Here are the volume per atom and density I got for 12 elemental crystals. All values were calculated in the unnamed plane-wave code with revPBE+D4.

| crystal | structure | volume per atom (Å³) | density (g/cm³) |
|---|---|---|---|
| Pd | hcp | 15.0 | 11.81 |
| Sn | diamond | 35.4 | 5.56 |
| As | Pm-3m | 19.0 | 6.55 |
| Si | diamond | 19.6 | 2.38 |
| Fe | Fmmm | 11.1 | 8.37 |
| C | P6_3/mmc | 5.6 | 3.57 |
| Ni | fcc | 10.5 | 9.28 |
| C | diamond | 5.6 | 3.57 |
| I | Fmmm | 36.3 | 5.81 |
| Ru | hcp | 13.5 | 12.44 |
| Ag | fcc | 16.9 | 10.63 |
| Ge | diamond | 22.9 | 5.26 |

Of all the crystals in the table, Ru came out with the highest density, 12.44 g/cm³, while Si came out with the lowest density, 2.38 g/cm³. Plotting the density against the volume per atom for these crystals gave no clear pattern. Density is the mean atomic mass divided by the volume per atom. With the mass in u and the volume in Å³, multiplying by 1.6605 gives g/cm³.